## Calculated maximum shift of a host atom and outward shift of the neighbours of phosphorus vacancies in crystals that contain phosphorus

This table contains the maximum shift of a host atom and outward shift of the neighbours of 9 phosphorus vacancies in crystals that contain phosphorus. All values were obtained from calculations with PBEsol in the unnamed code.

| crystal | crystal structure | defect | max. shift of a host atom (Å) | mean outward shift of neighbours (Å) |
|---|---|---|---|---|
| AlGaIn2As2P2 | Cm | P vacancy (next to 1 Al, 2 Ga and 1 In), cell of 31 atoms | 0.828 | -0.092 |
| GaIn3P4 | Amm2 | P vacancy (next to 1 Ga and 3 In), cell of 31 atoms | 0.695 | -0.151 |
| GaIn2P3 | P3m1 | P vacancy (site 6 of 6), cell of 35 atoms | 0.609 | -0.081 |
| AlGaIn2P4 | Cm | P vacancy (site 7 of 8), cell of 31 atoms | 0.577 | -0.219 |
| AlGa3InP5 | R3m | P vacancy (site 3 of 5), cell of 39 atoms | 0.473 | -0.166 |
| ZnSnP2 | I-42d | P vacancy, cell of 31 atoms | 0.449 | 0.048 |
| Cu4SnP10 | R3m | P vacancy (site 4 of 4), cell of 29 atoms | 0.399 | -0.097 |
| Al4CdP4Se | R3m | P vacancy (site 2 of 4), cell of 39 atoms | 0.380 | -0.173 |
| NbP | I4_1md | P vacancy, +1% biaxial strain in the (001) plane, cell of 35 atoms | 0.056 | 0.014 |

No clear connection between the outward shift of the neighbours and the maximum shift of a host atom can be discerned in these data. The largest outward shift of the neighbours in the table belongs to the P vacancy in ZnSnP2, at 0.048 Å, while the smallest is that of the P vacancy in AlGaIn2P4, at -0.219 Å. A mean outward shift of the neighbours of -0.163 Å is found for the 4 crystals that contain aluminium, compared with -0.053 Å for the rest of the table.